The effective electron mass, effective hole mass and band gap of crystals that contain oxygen

We consider here 10 crystals that contain oxygen, whose effective electron mass, effective hole mass and band gap were computed with RPBE in SIESTA 5.4.2 and are listed in the table that follows. The calculations start from structures that had been relaxed with LDA.

```
crystal	structure	electron mass (mₑ)	hole mass (mₑ)	band gap (eV)
ScGaIn2O6	R3	0.303	2.03	2.79
Ca2TaAlO6	I4/m	1.264	1.91	4.14
MgSiO3	C2/m	0.450	2.62	4.84
BaCaTi2O6	Pm	0.663	1.21	2.12
ScInO3	R-3	0.475	1.83	3.62
BaCaZr2O6	Pm	0.565	1.68	3.11
Mn2P2O7	P2_1/c	3.500	1.62	2.03
BaCaHf2O6	Pm	0.538	1.70	3.55
Ge3SnO8	C2/m	0.237	1.36	1.50
ScAlGaInO6	R3	0.355	1.69	3.57
```

- The extremes of band gap are found in MgSiO3 (4.84 eV) and Ge3SnO8 (1.50 eV).
- In most cases, the crystal with the larger band gap of a given pair is also the one with the larger effective hole mass.
- The tendency does not hold for ScAlGaInO6 and ScGaIn2O6. Although the band gap of ScAlGaInO6 is larger (3.57 eV as against 2.79 eV), its effective hole mass of 1.69 mₑ is smaller than the 2.03 mₑ of ScGaIn2O6.

Band gaps calculated with RPBE are usually smaller than measured ones.